## Point defects in crystals that contain nitrogen, calculated maximum atomic spin moment and gap between filled and empty levels

For 20 point defects in crystals that contain nitrogen, the maximum atomic spin moment and gap between filled and empty levels were calculated with PBE using SIESTA. The results are given below. The geometries used here had been relaxed with r2SCAN.

```
crystal,crystal structure,defect,max. spin moment of an atom (μB),gap between filled and empty levels (eV)
AlBN2,Pm,"C-doped, cell of 32 atoms",0.52,0.292
Hf2N2O,I4/mmm,"N interstitial, cell of 26 atoms",0.58,0.750
ScAlN2,Cm,"Ti-doped, cell of 24 atoms",0.52,0.141
Li4HN,I4_1/a,"C-doped, cell of 24 atoms",0.61,0.000
HfGe5N8,I-4,"Al-doped, cell of 28 atoms",0.09,0.000
Sr2BrN,R-3m,"C-doped, cell of 28 atoms",0.60,0.340
CaCN2,R-3m,"Cu interstitial, cell of 53 atoms",0.16,0.182
SiGe5N8,I-4,"N interstitial, cell of 29 atoms",0.39,0.317
KMgScN2,P-4m2,"Mg vacancy, cell of 39 atoms",0.30,0.000
Si3Ge3N8,Pm,"Si vacancy (site 1 of 3), cell of 27 atoms",0.61,0.102
CsCSN,Pnma,25% Sb,0.71,0.000
Si2GeN4,P1,"N vacancy (site 8 of 16), cell of 27 atoms",0.30,0.519
ScAlGa2In2N6,Cm,"C-doped, cell of 36 atoms",0.44,0.000
Mg2SiGeN4,I-4,"Si vacancy, cell of 39 atoms",0.73,0.379
Al4InN5,R-3m,"N interstitial, cell of 41 atoms",0.26,0.000
Hf3N4,I-43d,"N interstitial, cell of 29 atoms",0.25,0.000
NaNO3,R-3c,"Ge-doped, cell of 30 atoms",0.23,0.023
NaCNO,R3m,"N vacancy, cell of 51 atoms",0.60,0.000
Si3N4,P6_3/m,"N vacancy (site 2 of 2), cell of 41 atoms",0.20,0.000
Sc3AlGa2N6,Cm,"Ga vacancy (site 2 of 2), cell of 35 atoms",0.71,0.055
```

The Si vacancy in Mg2SiGeN4 shows the largest maximum atomic spin moment, 0.73 μB, while Al-doped HfGe5N8 shows the smallest maximum atomic spin moment, 0.09 μB. Sorting by the gap between filled and empty levels does not bring the maximum atomic spin moment into any recognizable order.